**Maximum atomic spin moment and volume per atom of crystals of space group P4bm: calculated values**

The table lists the maximum atomic spin moment and volume per atom of 11 crystals of space group P4bm, calculated with PBE+U in VASP. The mean atomic mass in the table was obtained directly from the formula and not from the calculations.

| crystal | max. spin moment of an atom (μB) | mean atomic mass (u) | volume per atom (Å³) |
|---|---|---|---|
| V3Tl2O8 | 1.0 | 53.0 | 18.00 |
| Na2V3O8 | 1.0 | 25.1 | 15.91 |
| Sr2VGe2O8 | 1.0 | 38.4 | 15.36 |
| Na2VP2O8 | 1.1 | 22.1 | 13.48 |
| Cr3Hg2O8 | 1.3 | 52.7 | 22.93 |
| Ba2CrSn2O8 | 2.2 | 53.2 | 18.46 |
| Sr2CrGe2O8 | 2.3 | 38.5 | 15.28 |
| Na2MnP2O8 | 2.8 | 22.4 | 13.18 |
| Rb2V2MnO8 | 2.8 | 35.1 | 18.02 |
| Sr2MnGe2O8 | 2.9 | 38.7 | 15.07 |
| Sr2MnSi2O8 | 2.9 | 31.9 | 13.83 |

The largest volume per atom in the table was found for Cr3Hg2O8, at 22.93 Å³, and the smallest for Na2MnP2O8, at 13.18 Å³. Across the table, the mean atomic mass and the volume per atom mostly increased together. Against this tendency, the mean atomic mass of Sr2MnGe2O8 (38.7 u) exceeded that of Na2V3O8 (25.1 u), while the volume per atom of Sr2MnGe2O8, at 15.07 Å³, was smaller than that of Na2V3O8, at 15.91 Å³. The 3 crystals that contain chromium had a mean volume per atom of 18.89 Å³, compared with 15.36 Å³ for the others. The crystals V3Tl2O8 and Cr3Hg2O8 had nearly the same mean atomic mass (53.0 u and 52.7 u) but clearly different values of volume per atom (18.00 Å³ and 22.93 Å³).